For 9 crystals of space group Imm2 I ran MS2 calculations in GPAW 26.7.0. The table shows the resulting minimum direct gaps. The crystal structures come from a prior PBE relaxation. The average atomic mass is fixed by the formula, so it doesn't depend on the calculations.

| crystal | minimum direct gap (eV) | mean atomic mass (u) |
|---|---|---|
| B3SbP2 | 1.0 | 36 |
| Al4GaAs2P3 | 1.8 | 42 |
| Al3SbP2 | 1.1 | 44 |
| Ga5AsP4 | 1.8 | 55 |
| Al2InAs2P | 1.9 | 58 |
| Ga3SbP2 | 0.9 | 65 |
| Ga2InAs2P | 0.7 | 73 |
| AlGaInAs3 | 0.7 | 73 |
| In5AsP4 | 0.6 | 77 |

As a rough trend, the entries with a larger minimum direct gap have a lower mean atomic mass. I'd point to Al2InAs2P and B3SbP2 as one exception. The minimum direct gap is 1.9 eV for Al2InAs2P and 1.0 eV for B3SbP2, while the mean atomic mass is 58 u for Al2InAs2P and 36 u for B3SbP2, so the mean atomic mass of Al2InAs2P is higher despite its larger minimum direct gap. Along B3SbP2 1.0 eV, Al3SbP2 1.1 eV, Ga3SbP2 0.9 eV there is no steady trend in the minimum direct gap, even though only one element moves down the group.